Table of outward shift of the neighbours, defect formation energy and maximum shift of a host atom for point defects in crystals that contain germanium

Each of the 14 point defects in crystals that contain germanium in the table was calculated with SevenNet-0 in SevenNet 0.13.0, and the columns give the outward shift of the neighbours, defect formation energy and maximum shift of a host atom that came out.

```
crystal    crystal structure                                                                                defect  mean outward shift of neighbours (Å)  defect formation energy (eV)  max. shift of a host atom (Å)
Si4GeSnC4                I-4                                                   Si-on-Sn antisite, cell of 40 atoms                                -0.205                         -1.11                           0.21
Si7Ge3                   R3m                                     Si-on-Ge antisite (site 3 of 3), cell of 30 atoms                                -0.049                         -0.02                           0.06
Si5GeN8                   Pm                                             N vacancy (site 8 of 8), cell of 27 atoms                                -0.097                          5.49                           0.13
Ge2SiN4               P2_1/m                                             N vacancy (site 3 of 4), cell of 27 atoms                                -0.154                          2.05                           0.21
Si7Ge                    R3m                                     Ge-on-Si antisite (site 1 of 7), cell of 32 atoms                                 0.039                         -0.01                           0.05
SiGe                    P3m1  Ge vacancy (site 1 of 3), +1.5% biaxial strain in the (0001) plane, cell of 23 atoms                                -0.232                          2.27                           0.33
Si3Ge3SnC                R3m                                                          Ge vacancy, cell of 31 atoms                                -0.252                          0.73                           0.86
Ge                  P6_3/mmc                Ge vacancy, +1.5% biaxial strain in the (0001) plane, cell of 35 atoms                                -0.321                          1.08                           0.32
Ge7Sn                   P3m1                                                          Sn vacancy, cell of 31 atoms                                -0.417                          1.11                           0.43
SiGeO4                  Cmmm                                                   Ge-on-Si antisite, cell of 24 atoms                                 0.070                          3.07                           0.09
SiGe7                   Amm2                                                   Ge-on-Si antisite, cell of 32 atoms                                 0.040                          0.07                           0.04
Si3GeO8                 Cmmm                                             O vacancy (site 2 of 3), cell of 23 atoms                                -0.038                          5.60                           0.44
SiGe3                   R-3m                                     Si-on-Ge antisite (site 1 of 3), cell of 72 atoms                                -0.043                          0.00                           0.06
SiGeSnO6                  P1                                             O vacancy (site 1 of 6), cell of 26 atoms                                -0.114                          4.10                           0.61
```

The largest maximum shift of a host atom belongs to the Ge vacancy in Si3Ge3SnC (0.86 Å), the smallest maximum shift of a host atom to the Ge-on-Si antisite in SiGe7 (0.04 Å). Most crystals with a larger maximum shift of a host atom show a smaller outward shift of the neighbours, but this holds as a tendency rather than a rule. The tendency does not hold for the O vacancy in Si3GeO8 and the Si-on-Sn antisite in Si4GeSnC4. The maximum shift of a host atom of the O vacancy in Si3GeO8 is larger, 0.44 Å compared with 0.21 Å, but its outward shift of the neighbours, -0.038 Å, is larger than that of the Si-on-Sn antisite in Si4GeSnC4, -0.205 Å.

All defects here carry no charge. Their energies are given for atoms exchanged with the pure elements.